Calculated data: minimum direct gaps of 15 crystals of two elements. Method: AM05. Program: VASP. The calculations use structures relaxed beforehand with r2SCAN. The mean atomic mass is given for reference. It follows directly from the formula.

\begin{tabular}{lrrr}
\hline
crystal & structure & mean atomic mass (u) & minimum direct gap (eV) \\
\hline
CaF2 & rutile & 26.02 & 6.984 \\
CaF2 & P6\_3/mmc & 26.02 & 6.076 \\
TiO2 & Pbcn & 26.62 & 2.625 \\
Si7Ge & Pm & 33.65 & 0.341 \\
Ga2O3 & C2/m & 37.49 & 2.394 \\
SrO2 & Cmcm & 39.87 & 2.962 \\
ZrO2 & fluorite & 41.07 & 3.745 \\
SnO2 & C2/m & 50.24 & 1.236 \\
SnS2 & Fd-3m & 60.94 & 1.283 \\
CdCl2 & Pbcn & 61.10 & 2.430 \\
Ta2O5 & C2/c & 63.13 & 3.322 \\
HfO2 & rutile & 70.16 & 3.901 \\
HfO2 & P4\_2/nmc & 70.16 & 4.745 \\
HfO2 & C2/m & 70.16 & 5.174 \\
In3Fe & P4\_2/mnm & 100.08 & 0.360 \\
\hline
\end{tabular}

The minimum direct gap does not follow the mean atomic mass in any clear way in these data. CaF2 (rutile) has the largest minimum direct gap in the table, 6.984 eV. Si7Ge has the smallest minimum direct gap, 0.341 eV.